# Mean nearest-neighbour distance, effective hole mass and density for a set of crystals of space group P4/mmm that contain oxygen: calculated values

The table below lists the mean nearest-neighbour distance, effective hole mass and density of 10 crystals of space group P4/mmm that contain oxygen, calculated with r2SCAN in VASP 6.6.1.

| crystal | mean nearest-neighbour distance (Å) | hole mass (mₑ) | density (g/cm³) |
|---|---|---|---|
| CaHfAl2O6 | 1.96 | 0.828 | 6.35 |
| CaTaNO2 | 2.16 | 0.308 | 6.92 |
| LaYAl2O6 | 2.01 | 1.523 | 6.03 |
| ZrTiPb2O6 | 2.15 | 0.472 | 8.07 |
| SrSc2HfO6 | 2.13 | 1.057 | 5.96 |
| TiAl2PbO6 | 1.97 | 0.410 | 6.75 |
| BaHf2SnO6 | 2.23 | 0.535 | 8.33 |
| KYHf2O6 | 2.18 | 1.574 | 7.23 |
| Ba2TiPbO6 | 2.19 | 1.325 | 7.30 |
| Sr3Hf2SnO9 | 2.21 | 1.329 | 7.13 |

In general, the mean nearest-neighbour distance is larger where the density is higher, with some exceptions. The tendency does not hold for ZrTiPb2O6 and Sr3Hf2SnO9: with 8.07 g/cm³ the density of ZrTiPb2O6 is higher than the 7.13 g/cm³ of Sr3Hf2SnO9, while the mean nearest-neighbour distance of ZrTiPb2O6, 2.15 Å, is smaller than that of Sr3Hf2SnO9, 2.21 Å.